# Data on point defects in crystals that contain antimony: maximum shift of a host atom and outward shift of the neighbours

Calculations with MACE-MPA-0 in MACE gave the maximum shift of a host atom and outward shift of the neighbours listed here for 17 point defects in crystals that contain antimony.

| crystal | crystal structure | defect | max. shift of a host atom (Å) | mean outward shift of neighbours (Å) |
|---|---|---|---|---|
| GaSb | zinc blende | Ga vacancy, cell of 31 atoms | 0.270 | -0.3 |
| Al5GaSb6 | Cm | Sb vacancy (site 4 of 6), cell of 35 atoms | 0.712 | -0.6 |
| Hf2GaSb3 | P-4m2 | Sb vacancy (8-fold site), cell of 23 atoms | 0.332 | -0.1 |
| Al4Sb2AsP | R3m | As vacancy, cell of 31 atoms | 1.561 | -0.5 |
| Al2In2Sb3As | Pmm2 | As-on-Sb antisite (site 1 of 2), cell of 32 atoms | 0.149 | -0.1 |
| GaBSb2 | R3m | Ga vacancy, cell of 27 atoms | 0.457 | -0.3 |
| Ga5Sb2As3 | Cm | Ga-on-Sb antisite (site 2 of 2), cell of 30 atoms | 0.183 | -0.2 |
| SnBiSbS4 | – | Sn vacancy, sheet, cell of 27 atoms | 0.307 | 0.1 |
| Mg2BiSb3O12 | Cmm2 | Mg vacancy (site 1 of 2), cell of 35 atoms | 0.076 | 0.0 |
| Al4GaSb5 | R3m | Ga vacancy, cell of 39 atoms | 0.260 | -0.3 |
| Al2Ga3Sb4As | R3m | Sb vacancy (site 3 of 4), cell of 29 atoms | 1.489 | -0.4 |
| PbSb2O6 | P-31m | Sb vacancy, cell of 26 atoms | 0.249 | 0.2 |
| AlIn2SbAs2 | I-4m2 | Al-on-Sb antisite, −3% biaxial strain in the (001) plane, cell of 30 atoms | 0.205 | -0.2 |
| Al3In4Sb7 | Cm | Sb vacancy (site 3 of 7), cell of 41 atoms | 3.001 | -0.7 |
| Cd2Sn2Sb3P | C2 | P vacancy, cell of 31 atoms | 0.596 | -0.5 |
| AlGaIn2SbAs3 | Pm | Sb vacancy, cell of 31 atoms | 0.768 | -0.5 |
| Fe2BiSbO6 | R3 | Sb-on-Fe antisite (6-fold site), cell of 30 atoms | 0.269 | -0.1 |

The maximum shift of a host atom is largest for the Sb vacancy in Al3In4Sb7 (3.001 Å) and smallest for the Mg vacancy in Mg2BiSb3O12 (0.076 Å). A larger outward shift of the neighbours is, as a rule, accompanied by a smaller maximum shift of a host atom. Compare the Sn vacancy in SnBiSbS4 and the Ga-on-Sb antisite in Ga5Sb2As3: the outward shift of the neighbours is 0.1 Å for the Sn vacancy in SnBiSbS4 and -0.2 Å for the Ga-on-Sb antisite in Ga5Sb2As3, while the maximum shift of a host atom is 0.307 Å and 0.183 Å. So the crystal with the larger outward shift of the neighbours here has the larger maximum shift of a host atom.